Results for crystals that contain oxygen: volume per atom, density and band gap

For 12 crystals that contain oxygen, the table gives the volume per atom, density and band gap as calculated with PW91 in Quantum ESPRESSO 7.5.

| crystal | structure | volume per atom (Å³) | density (g/cm³) | band gap (eV) |
|---|---|---|---|---|
| LuNbO4 | P-4m2 | 11.2 | 8.203 | 1.82 |
| YTaO4 | P-4m2 | 11.6 | 7.953 | 2.46 |
| RbBiO3 | cubic perovskite | 16.1 | 7.045 | 0.00 |
| Ba2LuNbO6 | Fm-3m | 14.8 | 7.165 | 3.02 |
| CsBiO3 | cubic perovskite | 17.1 | 7.573 | 0.00 |
| YAlO3 | R-3c | 10.4 | 5.251 | 5.08 |
| Mg2SiO4 | spinel | 9.6 | 3.459 | 4.84 |
| Ba2YNbO6 | Fm-3m | 15.4 | 5.974 | 3.01 |
| TlBiO3 | cubic perovskite | 16.0 | 9.595 | 0.00 |
| Ba2CaWO6 | I4/m | 15.1 | 6.559 | 2.94 |
| Mg2GeO4 | spinel | 10.4 | 4.236 | 3.10 |
| ZrO2 | P4_2/nmc | 11.5 | 5.925 | 4.03 |

Of the crystals in the table, CsBiO3 has the largest volume per atom, 17.1 Å³, and Mg2SiO4 the smallest volume per atom, 9.6 Å³. As a tendency, the volume per atom is smaller in those crystals whose band gap is larger. Ba2LuNbO6 and LuNbO4 go against this tendency: Ba2LuNbO6 has the larger band gap of the two (3.02 eV against 1.82 eV), yet its volume per atom, 14.8 Å³, is larger than that of LuNbO4, 11.2 Å³.